The table lists 10 crystals that contain arsenic with their volume per atom, density and density of states near the Fermi level, all calculated with PBEsol in VASP.

| crystal | structure | volume per atom (Å³) | density (g/cm³) | DOS within 0.2 eV of the Fermi level (states/eV per atom) |
|---|---|---|---|---|
| YAsTeSe | R3m | 26.5 | 5.800 | 0.37 |
| Mg2CdCu3As4 | P-42m | 19.9 | 5.442 | 0.45 |
| SbAs | P4/mmm | 24.3 | 6.706 | 0.47 |
| LuPb2AsS6 | P4/mmm | 23.9 | 5.959 | 0.68 |
| Zr3As | P6_3/mmc | 19.5 | 7.421 | 1.06 |
| GaSbAs2 | P-4m2 | 27.4 | 5.172 | 0.49 |
| Co2As | P4/nmm | 11.8 | 9.078 | 1.27 |
| ThAsSe | P4/nmm | 23.4 | 9.117 | 0.37 |
| Zn2Ni2AsP | P4mm | 13.1 | 7.485 | 0.43 |
| Cr2SbAs | Pmn2_1 | 16.9 | 7.372 | 0.59 |

As a tendency, the crystals with the higher densities are those with the smaller volumes per atom, with some exceptions. Compare SbAs and Mg2CdCu3As4: the density is 6.706 g/cm³ for SbAs and 5.442 g/cm³ for Mg2CdCu3As4, while the volume per atom is 24.3 Å³ and 19.9 Å³. So here the higher density goes with the larger volume per atom. Why is SbAs denser than Mg2CdCu3As4 when each of its atoms takes up more room? Its mean atomic mass is 98 u, compared with 65 u for Mg2CdCu3As4. Since density is mean atomic mass over volume per atom, this difference in mass decides the matter. A similar density does not mean a similar volume per atom: Co2As and ThAsSe have densities of 9.078 g/cm³ and 9.117 g/cm³ but volumes per atom of 11.8 Å³ and 23.4 Å³. The density is highest for ThAsSe (9.117 g/cm³) and lowest for GaSbAs2 (5.172 g/cm³).

Whether every crystal listed here can actually be made is not something these calculations tell us. Some are known only on paper.